Here are 13 crystals with the Heusler structure, with their maximum zone-centre phonon frequency without LO shift and volume per atom as calculated with SevenNet-0 using SevenNet.

| crystal | max. phonon at Γ, no LO shift (cm⁻¹) | volume per atom (Å³) |
|---|---|---|
| Ni2AuSn | 162.13 | 14.940 |
| ScCd2Ru | 175.42 | 19.003 |
| LiSc2Rh | 326.29 | 17.778 |
| GaPt2W | 135.35 | 15.978 |
| TiAlNi2 | 252.26 | 12.770 |
| NbWMo2 | 154.10 | 16.491 |
| BePt2Ge | 104.29 | 14.082 |
| TiTaRu2 | 165.31 | 15.371 |
| Co2ReSi | 238.58 | 11.736 |
| ScNi2Sb | 194.37 | 15.114 |
| Ir2SiGe | 124.33 | 14.348 |
| Ni2CuSi | 259.59 | 11.056 |
| MnRh2Ge | 214.86 | 14.104 |

ScCd2Ru tops the list for volume per atom with 19.003 Å³, while Ni2CuSi comes last with 11.056 Å³. No clear pattern links volume per atom and maximum zone-centre phonon frequency without LO shift among these crystals. BePt2Ge and MnRh2Ge have nearly the same volume per atom, 14.082 Å³ and 14.104 Å³, but clearly different maximum zone-centre phonon frequencies without LO shift: 104.29 cm⁻¹ and 214.86 cm⁻¹. Among the 3 crystals that contain scandium, the mean volume per atom is 17.298 Å³. For all the others it is 14.088 Å³.